# Effective hole mass, band gap and effective electron mass computed for a set of crystals that contain indium

The values of effective hole mass, band gap and effective electron mass shown here for 7 crystals that contain indium were obtained from calculations with rev-vdW-DF2, run in VASP. The geometries of the crystals come from an earlier relaxation with PBEsol. The mean atomic mass depends only on the formula of a crystal and is therefore not part of the calculated results.

| crystal | structure | hole mass (mₑ) | band gap (eV) | mean atomic mass (u) | electron mass (mₑ) |
|---|---|---|---|---|---|
| GaInC3N6 | R3c | 1.9 | 2.0 | 28 | 0.92 |
| ScInN2 | Pmmn | 0.6 | 1.8 | 47 | 0.87 |
| Sc2GaInO6 | P-3m1 | 0.7 | 2.2 | 37 | 0.30 |
| ScInN2 | R3m | 0.9 | 1.3 | 47 | 0.21 |
| In2S3 | Cc | 0.6 | 1.5 | 65 | 0.19 |
| InAlN2 | R3m | 0.4 | 0.9 | 42 | 0.14 |
| ScIn5N6 | Cm | 0.3 | 0.5 | 59 | 0.09 |

The largest band gap in the table belongs to Sc2GaInO6 (2.2 eV), the smallest to ScIn5N6 (0.5 eV). As a rule, though not without exceptions, the band gap is larger for crystals whose effective electron mass is larger. The comparison of GaInC3N6 with Sc2GaInO6 runs against the tendency: the effective electron mass of GaInC3N6 is larger (0.92 mₑ against 0.30 mₑ), whereas its band gap is smaller (2.0 eV against 2.2 eV).